**Films with (110) faces that contain arsenic: calculated surface energy and mean nearest-neighbour distance**

Gathered in the table are 16 films with (110) faces that contain arsenic, together with their surface energy and mean nearest-neighbour distance as calculated with UPET 0.3.1 using PET-OMAD-S.

| crystal | crystal structure | film | surface energy (J/m²) | mean nearest-neighbour distance (Å) |
|---|---|---|---|---|
| BAs(110) | zinc blende | 15.2 Å | 1.6 | 2.0477 |
| CdSiAs2(110) | I-42d | 6.3 Å | 0.6 | 2.3999 |
| AlGa2As3(110) | Cmc2_1 | 11.8 Å | 0.6 | 2.4263 |
| GaAs(110) | zinc blende | 12.2 Å | 0.6 | 2.4391 |
| AlAs(110) | zinc blende | 10.0 Å | 0.8 | 2.4396 |
| Ga2InAs3(110) | Cmc2_1 | 8.0 Å | 0.5 | 2.4541 |
| LiAsSe2(110) | C2/m | 16.2 Å | 0.2 | 2.4609 |
| WAs(110) | I4_1md | 3.5 Å | 1.5 | 2.4787 |
| Mo5As4(110) | I4/m | 6.8 Å | 1.1 | 2.5391 |
| AlGeAsSe(110) | P4/mmm | 10.9 Å | 0.3 | 2.5762 |
| LaIr2As2(110) | P4/nmm | 6.5 Å | 1.0 | 2.5816 |
| TaAs2(110) | C2/m | 6.2 Å | 1.5 | 2.5983 |
| CdSnAs2(110) | I-42d | 8.6 Å | 0.5 | 2.6002 |
| InAs(110) | zinc blende | 10.8 Å | 0.5 | 2.6237 |
| Sc2Ta2GaAs(110) | F222 | 9.1 Å | 1.8 | 2.7065 |
| LaAs(110) | rock salt | 6.6 Å | 1.0 | 2.9859 |

At one end of the range of surface energies stands Sc2Ta2GaAs(110) with 1.8 J/m², at the other LiAsSe2(110) with 0.2 J/m². The mean nearest-neighbour distances do not follow the surface energies in any recognisable way across these crystals.